We calculated the band gap, effective hole mass and effective electron mass of 9 crystals of space group Amm2 with PBE. The calculations were run in VASP 6.6.1. The results are in the table. The column with the mean atomic mass needs no calculation. The formula is enough to find it.

| crystal | band gap (eV) | hole mass (mₑ) | mean atomic mass (u) | electron mass (mₑ) |
|---|---|---|---|---|
| MgCd2HgSe4 | 0.32 | 0.1 | 95.70 | 0.042 |
| MgCd2HgTe4 | 0.34 | 0.1 | 120.01 | 0.038 |
| Sc6AlIn3N10 | 0.45 | 0.6 | 39.06 | 0.298 |
| MnCd3S4 | 0.55 | 0.3 | 65.05 | 0.102 |
| MgCd2HgS4 | 0.84 | 0.3 | 72.24 | 0.113 |
| Mg2ZnGeO4 | 1.33 | 2.2 | 31.33 | 0.814 |
| Si2GeSnO8 | 1.81 | 1.5 | 31.29 | 0.291 |
| MgNb2SnO8 | 2.02 | 1.5 | 38.07 | 1.172 |
| ZrGeO3 | 2.52 | 0.9 | 42.37 | 0.599 |

The mean atomic mass and the effective hole mass tend to move in opposite directions. A crystal with a higher mean atomic mass usually has a smaller effective hole mass. An exception is Mg2ZnGeO4. Its mean atomic mass is higher than that of Si2GeSnO8, at 31.33 u against 31.29 u. Its effective hole mass is larger, though, at 2.2 mₑ against 1.5 mₑ.